Calculated Fermi velocity and density of states near the Fermi level for a set of crystals of two elements

This table gives calculated values of the Fermi velocity and density of states near the Fermi level for 18 crystals of two elements. The calculations used rSCAN and were carried out in Quantum ESPRESSO. Prior to these calculations, the structures were relaxed with r2SCAN. The mean atomic mass given in the table is not a result of the calculations. It follows directly from the chemical formula.

```json
[
  {"crystal": "PtRu (P4/mmm)", "mean atomic mass (u)": 148.1, "mean Fermi velocity (×10⁵ m/s)": 4.923, "DOS within 0.2 eV of the Fermi level (states/eV per atom)": 1.322},
  {"crystal": "Pd3Pt (P-6m2)", "mean atomic mass (u)": 128.6, "mean Fermi velocity (×10⁵ m/s)": 2.604, "DOS within 0.2 eV of the Fermi level (states/eV per atom)": 2.068},
  {"crystal": "TiW (CsCl type)", "mean atomic mass (u)": 115.9, "mean Fermi velocity (×10⁵ m/s)": 4.534, "DOS within 0.2 eV of the Fermi level (states/eV per atom)": 1.643},
  {"crystal": "PtS (rock salt)", "mean atomic mass (u)": 113.6, "mean Fermi velocity (×10⁵ m/s)": 11.076, "DOS within 0.2 eV of the Fermi level (states/eV per atom)": 0.458},
  {"crystal": "TaP (WC type)", "mean atomic mass (u)": 106.0, "mean Fermi velocity (×10⁵ m/s)": 4.277, "DOS within 0.2 eV of the Fermi level (states/eV per atom)": 0.152},
  {"crystal": "AgMo (Cmmm)", "mean atomic mass (u)": 101.9, "mean Fermi velocity (×10⁵ m/s)": 5.961, "DOS within 0.2 eV of the Fermi level (states/eV per atom)": 0.650},
  {"crystal": "V3W (Fm-3m)", "mean atomic mass (u)": 84.2, "mean Fermi velocity (×10⁵ m/s)": 4.440, "DOS within 0.2 eV of the Fermi level (states/eV per atom)": 1.334},
  {"crystal": "WSi2 (P6/mmm)", "mean atomic mass (u)": 80.0, "mean Fermi velocity (×10⁵ m/s)": 8.440, "DOS within 0.2 eV of the Fermi level (states/eV per atom)": 0.399},
  {"crystal": "NiMo (P4/mmm)", "mean atomic mass (u)": 77.3, "mean Fermi velocity (×10⁵ m/s)": 4.125, "DOS within 0.2 eV of the Fermi level (states/eV per atom)": 0.982},
  {"crystal": "TiMo (CsCl type)", "mean atomic mass (u)": 71.9, "mean Fermi velocity (×10⁵ m/s)": 4.256, "DOS within 0.2 eV of the Fermi level (states/eV per atom)": 1.731},
  {"crystal": "AlRh (CsCl type)", "mean atomic mass (u)": 64.9, "mean Fermi velocity (×10⁵ m/s)": 6.076, "DOS within 0.2 eV of the Fermi level (states/eV per atom)": 0.250},
  {"crystal": "ZrAl (P4/mmm)", "mean atomic mass (u)": 59.1, "mean Fermi velocity (×10⁵ m/s)": 5.259, "DOS within 0.2 eV of the Fermi level (states/eV per atom)": 0.685},
  {"crystal": "CsO2 (I4/mmm)", "mean atomic mass (u)": 55.0, "mean Fermi velocity (×10⁵ m/s)": 0.937, "DOS within 0.2 eV of the Fermi level (states/eV per atom)": 2.294},
  {"crystal": "RbO (rock salt)", "mean atomic mass (u)": 50.7, "mean Fermi velocity (×10⁵ m/s)": 1.259, "DOS within 0.2 eV of the Fermi level (states/eV per atom)": 3.707},
  {"crystal": "Al2Cu (Immm)", "mean atomic mass (u)": 39.2, "mean Fermi velocity (×10⁵ m/s)": 11.383, "DOS within 0.2 eV of the Fermi level (states/eV per atom)": 0.321},
  {"crystal": "KS (NiAs type)", "mean atomic mass (u)": 35.6, "mean Fermi velocity (×10⁵ m/s)": 2.718, "DOS within 0.2 eV of the Fermi level (states/eV per atom)": 1.164},
  {"crystal": "MgAl (P4/mmm)", "mean atomic mass (u)": 25.6, "mean Fermi velocity (×10⁵ m/s)": 12.143, "DOS within 0.2 eV of the Fermi level (states/eV per atom)": 0.377},
  {"crystal": "BP (NiAs type)", "mean atomic mass (u)": 20.9, "mean Fermi velocity (×10⁵ m/s)": 11.354, "DOS within 0.2 eV of the Fermi level (states/eV per atom)": 0.256}
]
```

The values of the density of states near the Fermi level span the interval between 0.152 states/eV per atom, found for TaP, and 3.707 states/eV per atom, found for RbO. As a rule, though with some deviations, the crystals whose density of states near the Fermi level is higher are those whose Fermi velocity is lower.

PtS and TaP do not follow the tendency. The density of states near the Fermi level is 0.458 states/eV per atom for PtS and 0.152 states/eV per atom for TaP, so higher for PtS, while the Fermi velocity of PtS (11.076 ×10⁵ m/s) is higher than that of TaP (4.277 ×10⁵ m/s). Another exception concerns TiW, whose density of states near the Fermi level of 1.643 states/eV per atom is higher than the 0.982 states/eV per atom of NiMo, while its Fermi velocity of 4.534 ×10⁵ m/s is nonetheless higher than the 4.125 ×10⁵ m/s of NiMo. Among the crystals in the table, 4 contain aluminium. Their mean density of states near the Fermi level is 0.408 states/eV per atom, compared with 1.297 states/eV per atom for the remainder.